Calculated values of the maximum zone-centre phonon frequency without LO shift and elastic constant C11 are reported for 12 crystals that contain bismuth. SevenNet was used throughout, with SevenNet-l3i5 as the method.

| crystal | max. phonon at Γ, no LO shift (cm⁻¹) | C11 (GPa) |
|---|---|---|
| AlIn3Bi4 (P-43m) | 182.1 | 41 |
| ScGaBi2O6 (R3) | 637.4 | 202 |
| LiBiO3 (R-3) | 578.1 | 155 |
| Mn3Ni3BiP2 (P-6) | 373.3 | 125 |
| Li2NbBiS6 (R-3) | 324.0 | 34 |
| BaCd2BiSb (P3m1) | 107.3 | 40 |
| Sc2AlBiO6 (P-6m2) | 824.0 | 169 |
| BaRuBi2 (I4/mmm) | 187.5 | 84 |
| K2NbBiO6 (Fm-3m) | 772.1 | 283 |
| Ga4BiSb3 (P-4m2) | 174.5 | 46 |
| Sr2AlBiO6 (P4/mmm) | 702.7 | 259 |
| InCoAu2Bi (P3m1) | 196.8 | 76 |

A tendency for the elastic constant C11 to be higher in crystals whose maximum zone-centre phonon frequency without LO shift is higher can be seen in the table. Contrary to this tendency, Li2NbBiS6 has a higher maximum zone-centre phonon frequency without LO shift than Ga4BiSb3 (324.0 cm⁻¹ against 174.5 cm⁻¹), while its elastic constant C11 is lower (34 GPa against 46 GPa). When the crystals are grouped, the 5 that contain oxygen show a mean maximum zone-centre phonon frequency without LO shift of 702.9 cm⁻¹, while the remainder show 220.8 cm⁻¹.